Calculated volume per atom and density of crystals of two elements

For 13 crystals of two elements, volume per atom and density were calculated with SevenNet-l3i5 using SevenNet 0.13.0. The results are given below.

```
crystal     structure  volume per atom (Å³)  density (g/cm³)
Be2C     antifluorite                 6.755             2.46
MoO2           rutile                12.178             5.82
Fe2Mo        P6_3/mmc                12.204             9.42
V3Cr            Fm-3m                12.886             6.60
CoPd          WC type                13.493            10.17
Rh3Ru5          Im-3m                14.002            12.07
Pd3Ru      Cu3Au type                14.998            11.63
Al5Pt          P4/mmm                15.847             5.76
ThO2           rutile                17.556             8.32
Mg7Pd3          Im-3m                20.157             4.03
SrAl2     cubic Laves                23.696             3.31
GeSn             F222                23.995             6.62
TiGe      zinc blende                25.820             3.87
```

Sorting the entries by volume per atom does not produce any clear trend in density. The relation used throughout: density = mean atomic mass / volume per atom, times 1.6605 to convert from u/Å³ to g/cm³.